The substitution energy and change in volume per atom of 16 point defects in crystals that contain magnesium were obtained from PBEsol calculations performed with VASP and are collected in the table.

| crystal | crystal structure | defect | substitution energy (eV) | change in volume (%) |
|---|---|---|---|---|
| Mg2MoN2Cl | P-6m2 | Bi-doped, cell of 24 atoms | 2.340 | 5.5 |
| Mg3Zn5O8 | P3m1 | La-doped, cell of 48 atoms | 0.089 | 3.0 |
| Mg4ZnO5 | R-3m | Au-doped, cell of 40 atoms | 4.781 | 2.5 |
| MgZnCdS3 | P3m1 | Br-doped, cell of 24 atoms | 0.288 | 2.4 |
| MgCd2SeS2 | Cm | Cl-doped, −2.4% biaxial strain in the (11-20) plane, cell of 24 atoms | 0.718 | 1.8 |
| MgHgSe2 | R3m | Te-doped, cell of 28 atoms | 0.636 | 1.6 |
| MgZnSe2 | P3m1 | Sb-doped, cell of 36 atoms | 2.633 | 1.3 |
| Mg2Ge | antifluorite | Sn-doped, cell of 48 atoms | 0.351 | 1.2 |
| MgSnN2 | P-6m2 | O-doped, cell of 32 atoms | -3.686 | 1.0 |
| Mg2Zn3O5 | Cm | Fe-doped, cell of 30 atoms | 1.542 | 0.4 |
| Mg3B2O6 | Pnnm | Cu-doped, cell of 44 atoms | 5.121 | 0.0 |
| MgZn2O3 | P3m1 | Li-doped, cell of 36 atoms | 3.342 | -0.8 |
| Mg4GaBi | R-3m | Al-doped, cell of 24 atoms | 0.558 | -1.0 |
| Mg3Se2S | Imm2 | Al-doped, cell of 30 atoms | 2.023 | -1.0 |
| MgZnCdTe3 | P6_3mc | Se-doped, cell of 36 atoms | -0.687 | -1.3 |
| MgSnSb2 | R3m | B-doped, cell of 28 atoms | 1.959 | -4.4 |

No systematic dependence of the change in volume per atom on the substitution energy can be discerned from these data. The extremes of the change in volume per atom are given by Bi-doped Mg2MoN2Cl with 5.5 % at the upper end and by B-doped MgSnSb2 with -4.4 % at the lower end.

The energies given are for neutral defects, with atoms taken from or given to the pure elements.